### Table of mean nearest-neighbour distance, net spin moment per atom, formation energy and density for crystals that contain tungsten

The mean nearest-neighbour distance, net spin moment per atom, formation energy and density listed here for 6 crystals that contain tungsten are calculated values (PBE+D3(BJ), the unnamed code).

| crystal | structure | mean nearest-neighbour distance (Å) | net moment per atom (μB) | formation energy (eV/atom) | density (g/cm³) |
|---|---|---|---|---|---|
| VW3Se8 | P3m1 | 2.519 | 0.07 | −0.5894 | 8.64 |
| VWTe2S2 | P3m1 | 2.488 | 0.12 | −0.5541 | 7.60 |
| ReW3Se3S5 | P3m1 | 2.446 | 0.05 | −0.6580 | 8.58 |
| ReW2MoS8 | P-6m2 | 2.402 | 0.03 | −0.8289 | 7.25 |
| NbVW2S8 | Pmm2 | 2.393 | 0.10 | −1.0136 | 6.07 |
| NaTiWO4 | P3m1 | 2.069 | 0.10 | −2.1045 | 6.98 |

No crystal in the table exceeds VWTe2S2 in formation energy (−0.5541 eV/atom), and none falls below NaTiWO4 (−2.1045 eV/atom). On the whole, the formation energy is higher for crystals whose mean nearest-neighbour distance is larger. Not every pair fits. Although the mean nearest-neighbour distance of VW3Se8 is larger than that of VWTe2S2 (2.519 Å, 2.488 Å), its formation energy, −0.5894 eV/atom, is lower than the −0.5541 eV/atom of VWTe2S2.